**Table of density of states near the Fermi level and distance to the site's neighbours for point defects in crystals that contain hafnium**

For 13 point defects in crystals that contain hafnium, the table gives the density of states near the Fermi level and distance to the site's neighbours as calculated in the unnamed code at the r2SCAN level.

```
crystal     crystal structure                      defect  DOS within 0.4 eV of the Fermi level (states/eV per atom)  mean distance to neighbours (Å)
Hf8C5                    R-3m   W-doped, cell of 26 atoms                                                      0.329                            2.137
Hf6O                    P-31c                       25% C                                                      0.544                            2.263
ZrHfN2                   C2/m                     12.5% C                                                      0.277                            2.264
Zr4HfTiN6                  Cm   C-doped, cell of 36 atoms                                                      0.278                            2.277
HfTi3N4                  Cmmm                    16.7% Pb                                                      0.480                            2.336
Hf2Ni2Si3                Cmcm  Ge-doped, cell of 28 atoms                                                      0.386                            2.367
Hf3Nb2C5                 R-3m   S-doped, cell of 30 atoms                                                      0.256                            2.512
Hf6C5                    C2/m                      20% Cl                                                      0.297                            2.543
HfB2                   P6/mmm  La-doped, cell of 54 atoms                                                      0.070                            2.615
Hf4BiAsP2               P-6m2   Y-doped, cell of 32 atoms                                                      0.320                            2.678
Zr2HfTiSi4                 Pm                      25% Nb                                                      0.340                            2.679
Hf5Te4                   I4/m   I-doped, cell of 27 atoms                                                      0.524                            2.979
Zr4Hf                   P-6m2                     16.7% Y                                                      0.942                            3.267
```

The density of states near the Fermi level ranges from 0.070 states/eV per atom for La-doped HfB2 to 0.942 states/eV per atom for Zr4Hf with 16.7% Y. The density of states near the Fermi level does not follow the distance to the site's neighbours in any clear way here.